The values in the table are not measured but calculated: surface energy and mean nearest-neighbour distance for 11 films that contain phosphorus, obtained with MACE-MPA-0+D3(BJ) in MACE.

| crystal | crystal structure | film | surface energy (J/m²) | mean nearest-neighbour distance (Å) |
|---|---|---|---|---|
| GaPO4(100) | I-4 | 7.4 Å | 0.987 | 1.5954 |
| Al3PN2(100) | Imm2 | 5.0 Å | 1.772 | 1.9189 |
| Bi4PClO4(010) | C2/m | 5.7 Å | 0.729 | 2.3273 |
| Ga3SbP2(010) | Imm2 | 6.1 Å | 1.025 | 2.3814 |
| Ga2SbP(100) | Pmn2_1 | 4.1 Å | 0.619 | 2.3979 |
| NbP(110) | I4_1md | 3.5 Å | 2.507 | 2.4841 |
| InP(10-10) | wurtzite | 10.9 Å | 0.720 | 2.5256 |
| In4AsP3(11-20) | R3m | 8.4 Å | 0.720 | 2.5384 |
| Al4GaSb4P(11-20) | R3m | 6.4 Å | 0.676 | 2.5385 |
| In2AsP(11-20) | P3m1 | 6.4 Å | 0.668 | 2.5575 |
| SrCaPCl(110) | P4/mmm | 9.1 Å | 0.517 | 2.8738 |

Crystals with a larger mean nearest-neighbour distance mostly have a lower surface energy. Not every pair follows this. Although NbP(110) has a larger mean nearest-neighbour distance than GaPO4(100) (2.4841 Å against 1.5954 Å), its surface energy is higher (2.507 J/m² against 0.987 J/m²).